**Calculated Young's modulus, mean nearest-neighbour distance, elastic constant C11 and elastic constant C13 of crystals that contain lutetium**

For each of 17 crystals that contain lutetium, the Young's modulus, mean nearest-neighbour distance, elastic constant C11 and elastic constant C13 were calculated using PET-MAD-S 1.6 as implemented in UPET, and the results are collected in the following table.

| crystal | Young's modulus (GPa) | mean nearest-neighbour distance (Å) | C11 (GPa) | C13 (GPa) |
|---|---|---|---|---|
| LuRu3Si2 (P6/mmm) | 260.0 | 2.53 | 307.19 | 154 |
| LuGaIn2O6 (R3) | 187.7 | 2.05 | 307.03 | 114 |
| Lu2InN3 (I4/mmm) | 311.7 | 2.33 | 349.05 | 95 |
| LuAuPF (R3m) | 127.4 | 2.36 | 269.12 | 68 |
| LuAl3C3 (P6_3/mmc) | 320.0 | 2.08 | 338.33 | 60 |
| LuCdGe (P6_3mc) | 80.0 | 2.81 | 112.82 | 49 |
| Lu6ZnSnC2 (P4/mmm) | 168.7 | 2.53 | 199.42 | 45 |
| LuB2C2 (P4/mbm) | 251.1 | 1.73 | 433.17 | 45 |
| LuAlIn2 (P4/mmm) | 89.8 | 3.10 | 105.07 | 44 |
| Lu6ZnPbC2 (P4/mmm) | 160.4 | 2.54 | 190.70 | 43 |
| Lu6ZnInC2 (P4/mmm) | 166.5 | 2.54 | 196.12 | 42 |
| LuYP4C4 (P4/m) | 86.3 | 1.91 | 102.13 | 37 |
| Lu2ScCd9 (P-3m1) | 61.8 | 3.13 | 102.72 | 37 |
| Lu2ScAl9 (P-3m1) | 137.5 | 2.91 | 155.65 | 35 |
| Lu2Y (R-3m) | 43.0 | 3.42 | 65.73 | 23 |
| Lu2Mg (R32) | 33.1 | 3.31 | 59.79 | 21 |
| NaLuSeS (I4_1md) | 94.6 | 2.72 | 144.43 | 20 |

LuAl3C3 shows the highest Young's modulus of all entries, 320.0 GPa. At the other end of the range lies Lu2Mg, with 33.1 GPa. In most cases, a crystal whose elastic constant C11 is higher also has a Young's modulus that is higher. A comparison of LuAuPF and Lu6ZnPbC2 runs against this tendency. LuAuPF has the higher elastic constant C11 of the two (269.12 GPa against 190.70 GPa), while its Young's modulus (127.4 GPa) is lower than that of Lu6ZnPbC2 (160.4 GPa).